### The minimum direct gaps of crystals that contain sulfur from calculation

I ran PBE+D3 calculations in CP2K for 14 crystals that contain sulfur, and the table gives their minimum direct gaps. For the structures, I used the result of a relaxation with PBEsol done before these runs. I did not calculate the mean atomic mass. It comes directly from the chemical formula.

```
crystal             minimum direct gap (eV)  mean atomic mass (u)
Ga2S3 (R-3c)                          0.784                  47.1
Cd4HgS5 (P6_3mc)                      0.674                  81.1
MgZn4CdS6 (C2)                        2.095                  49.2
RbLiS2 (P3m1)                         1.400                  39.1
MgZn3S4 (I-42m)                       2.448                  43.6
AlGaIn2S6 (P-6m2)                     0.414                  51.9
Ag5PS4Cl2 (Amm2)                      1.615                  64.1
Na2Li2SO (R3m)                        2.268                  18.0
Li2S (Pn-3m)                          3.168                  15.3
CdSO4 (Pmn2_1)                        3.605                  34.7
Mg2Cd2SO3 (P4/mmm)                    1.607                  44.2
ZnS (R3m)                             2.243                  48.7
Cu2S (Pn-3m)                          1.325                  53.1
Mg2ZnS3 (P-3m1)                       2.157                  35.0
```

The mean atomic mass and the minimum direct gap tend to move in opposite directions in this set. The tendency does not hold for Ag5PS4Cl2 and Ga2S3. With 64.1 u against 47.1 u, Ag5PS4Cl2 has the higher mean atomic mass, but its minimum direct gap, 1.615 eV, is larger than that of Ga2S3, 0.784 eV. Another exception concerns ZnS and RbLiS2: ZnS has the higher mean atomic mass (48.7 u against 39.1 u), yet its minimum direct gap of 2.243 eV is larger than the 1.400 eV of RbLiS2.